The table below lists volume per atom and formation energy for 14 crystals that contain iridium. All values were calculated with PBEsol in VASP.

```
crystal,structure,volume per atom (Å³),formation energy (eV/atom)
Li7Mn4IrO12,C2,8.634,-1.845
MgIr2O4,spinel,11.593,-1.061
Co6Ir,Cmcm,11.730,0.293
Mn2NiIr,C2/m,11.878,-0.070
Ga4NiIr3,Im-3m,13.463,-0.376
Ti4Ni3Ir,P4/mmm,13.501,-0.498
NiPd2IrSi2,P3m1,13.774,-0.534
NiPdIr2Si3Ge,Pm,14.055,-0.591
IrRuGe,P4/nmm,14.700,0.093
YNiIr,Imma,16.086,-0.663
Ti4Au3Ir,P4/mmm,16.130,-0.467
Sc3AgIr2,P-3m1,17.103,-0.783
In3Ir2,P-3m1,19.198,-0.124
Cs4CuIrC4,P-3m1,27.825,0.208
```

The formation energy of Co6Ir is the highest in the set (0.293 eV/atom). The formation energy of Li7Mn4IrO12 is the lowest (-1.845 eV/atom). Knowing the formation energy of a crystal in this table does not help predict its volume per atom.